**Table of band gaps for crystals that contain lithium**

What follows are calculated band gaps for 16 crystals that contain lithium. I did the calculations in VASP at the LAK level. Before these calculations I had relaxed the crystal structures with LDA. The column with the mean atomic mass is taken from the formula, not from the calculations.

| crystal | structure | band gap (eV) | mean atomic mass (u) |
|---|---|---|---|
| LiPt7 | Fm-3m | 0.000 | 171.6 |
| LiAg7 | Fm-3m | 0.000 | 95.3 |
| CsLiPb2Cl6 | P4/mmm | 2.103 | 76.7 |
| LiLaBi2O7 | I-4m2 | 0.000 | 61.4 |
| Li7TaSe6 | R3 | 1.240 | 50.2 |
| LiZnAs | half-Heusler | 1.690 | 49.1 |
| Li2NbBiO6 | R3 | 2.136 | 41.2 |
| Li7TaS6 | R3 | 1.836 | 30.1 |
| LiLaP2O7 | I-4m2 | 0.275 | 29.1 |
| Li2Ge2O5 | Ccc2 | 4.243 | 26.6 |
| Na5LiS6 | Amm2 | 1.349 | 26.2 |
| Li4SiGe3O10 | P1 | 4.563 | 24.1 |
| Li2Cl3 | R-3c | 0.000 | 24.0 |
| Li7TaO6 | R3 | 5.279 | 23.3 |
| Li4Si3GeO10 | P1 | 5.368 | 19.1 |
| Li2Si2O5 | Ccc2 | 5.899 | 16.7 |

When only one element is replaced by the next one down its group, I see the band gap decrease each time: Li7TaO6 5.279 eV, Li7TaS6 1.836 eV, Li7TaSe6 1.240 eV. I see a general trend: a higher mean atomic mass usually comes with a smaller band gap. I'd point out CsLiPb2Cl6 and Li2Cl3 as a counterexample. CsLiPb2Cl6 has a mean atomic mass of 76.7 u and Li2Cl3 one of 24.0 u, while their band gaps are 2.103 eV and 0.000 eV, so the band gap of CsLiPb2Cl6 is larger.